We calculated the density, band gap and mean nearest-neighbour distance of 9 crystals with the zinc-blende structure with r2SCAN+D4, using VASP 6.6.1. The table shows the results. The mean atomic mass in the table is not a calculated result but follows directly from the formula.

| crystal | density (g/cm³) | band gap (eV) | mean nearest-neighbour distance (Å) | mean atomic mass (u) |
|---|---|---|---|---|
| GaBi | 7.32 | 0.0 | 2.7388 | 139.35 |
| BeTe | 5.06 | 2.3 | 2.4421 | 68.31 |
| CdS | 4.76 | 1.6 | 2.5381 | 72.23 |
| CuCl | 4.33 | 1.0 | 2.3095 | 49.50 |
| MgTe | 3.78 | 3.2 | 2.7872 | 75.95 |
| AlAs | 3.74 | 1.8 | 2.4500 | 50.95 |
| MgSe | 3.31 | 3.4 | 2.5635 | 51.64 |
| MgO | 2.85 | 4.4 | 1.9691 | 20.15 |
| MgS | 2.09 | 4.2 | 2.4399 | 28.18 |

The band gap of MgO, 4.4 eV, is the largest value in the table, and that of GaBi, 0.0 eV, is the smallest. Crystals with a larger band gap mostly have a lower density. An exception is BeTe, whose band gap of 2.3 eV is larger than that of CuCl (1.0 eV), while its density, 5.06 g/cm³, is higher than that of CuCl, 4.33 g/cm³.